Minimum direct gaps of crystals that contain sodium

Calculations with LDA, run in SIESTA 5.4.2, gave the minimum direct gaps of 9 crystals that contain sodium, which are listed in the table. The calculations started from crystal structures that had been relaxed with PBEsol. The mean atomic mass was taken from the chemical formula and was not calculated.

| crystal | minimum direct gap (eV) | mean atomic mass (u) |
|---|---|---|
| NaZnAs (P4/nmm) | 0.4 | 54.4 |
| Na2Ga2Te3Se (Fmm2) | 0.4 | 80.9 |
| Na2LiCuTe2 (P-6m2) | 0.9 | 61.9 |
| NaLiS2 (C2/m) | 1.6 | 23.5 |
| NaNbO3 (R3c) | 2.6 | 32.8 |
| Na6WSiO8 (P2) | 2.9 | 29.9 |
| NaLi2H3 (P-3m1) | 3.5 | 6.6 |
| Na3ZnCl5 (I4/mcm) | 3.6 | 34.6 |
| NaBH4 (P4_2/nmc) | 6.0 | 6.3 |

Across the table, the mean atomic mass was generally lower for crystals whose minimum direct gap was larger. Na3ZnCl5 did not follow this tendency. Its minimum direct gap was larger than that of NaLiS2 (3.6 eV against 1.6 eV), yet its mean atomic mass was higher, at 34.6 u against 23.5 u.